Computed maximum shift of a host atom and maximum atomic spin moment of selected point defects in crystals that contain silicon

For 6 point defects in crystals that contain silicon, the maximum shift of a host atom and maximum atomic spin moment given below were obtained from PBEsol calculations performed in GPAW.

```
crystal	crystal structure	defect	max. shift of a host atom (Å)	max. spin moment of an atom (μB)
Cs2SiAsP	Ima2	P-on-Si antisite, cell of 30 atoms	0.15	0.078
BeSiAs2	I-42d	As vacancy, cell of 31 atoms	0.35	0.104
Mg2SiGeO6	R3	Mg vacancy (site 1 of 2), cell of 39 atoms	0.13	0.175
MgSiAs2O8	Amm2	H interstitial, cell of 25 atoms	0.50	0.176
NbInSi2O8	I-4m2	Nb-on-Si antisite (site 1 of 2), cell of 36 atoms	0.17	0.232
Si3Ge3N8	C2	Ge vacancy (site 1 of 2), cell of 27 atoms	0.15	0.247
```

The maximum atomic spin moment ranges from 0.078 μB for the P-on-Si antisite in Cs2SiAsP to 0.247 μB for the Ge vacancy in Si3Ge3N8. Sorting the crystals by maximum shift of a host atom does not produce any clear ordering in maximum atomic spin moment. A mean maximum atomic spin moment of 0.119 μB is found for the 3 crystals that contain arsenic, against 0.218 μB for the rest.